## Crystals of space group P3m1 that contain nitrogen compared by formation energy and density

For 7 crystals of space group P3m1 that contain nitrogen, the formation energy and density were computed with LDA, using VASP 6.6.1. The results are given in the table. No calculation was needed for the mean atomic mass, since it follows from the formula.

```json
[
  {"crystal": "TaVCN", "formation energy (eV/atom)": -0.85, "density (g/cm³)": 11.0, "mean atomic mass (u)": 64},
  {"crystal": "AlGaAs4P3N3", "formation energy (eV/atom)": 0.11, "density (g/cm³)": 4.1, "mean atomic mass (u)": 44},
  {"crystal": "YAlN2", "formation energy (eV/atom)": -1.53, "density (g/cm³)": 4.3, "mean atomic mass (u)": 36},
  {"crystal": "AlB3SbN3", "formation energy (eV/atom)": -0.73, "density (g/cm³)": 4.9, "mean atomic mass (u)": 28},
  {"crystal": "Al5GaPN5", "formation energy (eV/atom)": -1.31, "density (g/cm³)": 3.7, "mean atomic mass (u)": 25},
  {"crystal": "AlB3AsN3", "formation energy (eV/atom)": -0.99, "density (g/cm³)": 4.2, "mean atomic mass (u)": 22},
  {"crystal": "AlB3PN3", "formation energy (eV/atom)": -1.04, "density (g/cm³)": 3.4, "mean atomic mass (u)": 17}
]
```

- Looking at the density column, the largest value is 11.0 g/cm³ for TaVCN and the smallest is 3.4 g/cm³ for AlB3PN3.
- The density and the mean atomic mass tend to go together in this table: a higher density usually comes with a higher mean atomic mass.
- Compare AlB3SbN3 with AlGaAs4P3N3. Although AlB3SbN3 has the higher density (4.9 g/cm³ versus 4.1 g/cm³), its mean atomic mass of 28 u is lower than the 44 u of AlGaAs4P3N3.
- It may seem surprising that AlGaAs4P3N3 is less dense than AlB3SbN3 although its atoms are heavier. The explanation is that they take up more room, 18.093 Å³ per atom against 9.526 Å³, and density is the mean atomic mass divided by the volume per atom.
- If we separate out the 3 crystals that contain phosphorus, their mean density comes to 3.7 g/cm³, against 6.1 g/cm³ for the rest.